# Calculated change in volume per atom and distance to the site's neighbours of point defects in crystals that contain sulfur

Listed below are 10 point defects in crystals that contain sulfur together with their change in volume per atom and distance to the site's neighbours. These values were obtained from calculations with PET-MAD-S 1.6+D3(BJ) performed in UPET 0.3.1.

| crystal | crystal structure | defect | change in volume (%) | mean distance to neighbours (Å) |
|---|---|---|---|---|
| Sn4Se3S5 | P3m1 | Al-doped, cell of 36 atoms | −1.83 | 2.4716 |
| NbS3 | P-1 | Mo-doped, cell of 32 atoms | −0.58 | 2.5189 |
| Bi2Te2S | R-3m | Sb-doped, cell of 35 atoms | −0.22 | 2.9804 |
| Zn5HgSe3S3 | P3m1 | Al-doped, cell of 36 atoms | 0.12 | 2.4033 |
| WMo3S8 | Pmm2 | Br-doped, cell of 24 atoms | 0.83 | 2.5938 |
| MoSeS | P-6m2 | Sb-doped, cell of 36 atoms | 1.54 | 2.7715 |
| Cu2ZnSnS4 | I-4 | Mg-doped, cell of 32 atoms | 1.84 | 2.4262 |
| TiZnAs2S8 | C2 | 6.25% P | 2.33 | 2.0907 |
| AlAgS2 | P3m1 | 5.56% Te | 2.83 | 2.5934 |
| ZnCu2GeSe2S2 | Pmn2_1 | 12.5% I | 3.25 | 2.6995 |

The change in volume per atom ranged from −1.83 % for Al-doped Sn4Se3S5 to 3.25 % for ZnCu2GeSe2S2 with 12.5% I. Within this set of crystals, the distance to the site's neighbours and the change in volume per atom showed no clear connection. For the rest of the table the mean change in volume per atom was 0.43 %, whereas for the 4 crystals that contain zinc it was 1.89 %.